## Crystals that contain palladium: mean nearest-neighbour distance and density

This table collects 10 crystals that contain palladium together with their mean nearest-neighbour distance and density. The values come from calculations with PET-MAD-S 1.6, run in UPET 0.3.1. The mean atomic mass is worked out from the formula, not from the calculations.

| crystal | structure | mean nearest-neighbour distance (Å) | density (g/cm³) | mean atomic mass (u) |
|---|---|---|---|---|
| Pd2Sb2TeSe | P2_1 | 2.68 | 8.0 | 110.49 |
| Ag3Pd | Pnnm | 2.85 | 10.7 | 107.51 |
| ScZnPd | Cmcm | 2.68 | 7.0 | 72.25 |
| PdS | P4_2/mmc | 2.32 | 6.1 | 69.24 |
| Na2PdI2Br4 | I4/mmm | 2.80 | 4.3 | 80.65 |
| Pd8SiPb3 | P-6m2 | 2.62 | 12.0 | 125.09 |
| TiPdGe | P-62m | 2.56 | 8.1 | 75.64 |
| CsPd2F5 | Imma | 2.18 | 5.3 | 55.09 |
| PdPb2 | I4/mcm | 2.97 | 12.2 | 173.61 |
| PdPtSi4 | R-3m | 2.49 | 7.5 | 68.97 |

Crystals with a larger mean nearest-neighbour distance mostly have a higher mean atomic mass as well. Here is one case that does not fit: the mean nearest-neighbour distance is 2.80 Å for Na2PdI2Br4 and 2.62 Å for Pd8SiPb3, while the mean atomic mass is 80.65 u for Na2PdI2Br4 and 125.09 u for Pd8SiPb3, so Na2PdI2Br4 has the lower mean atomic mass of the two. The largest mean nearest-neighbour distance belongs to PdPb2 (2.97 Å), and the smallest to CsPd2F5 (2.18 Å).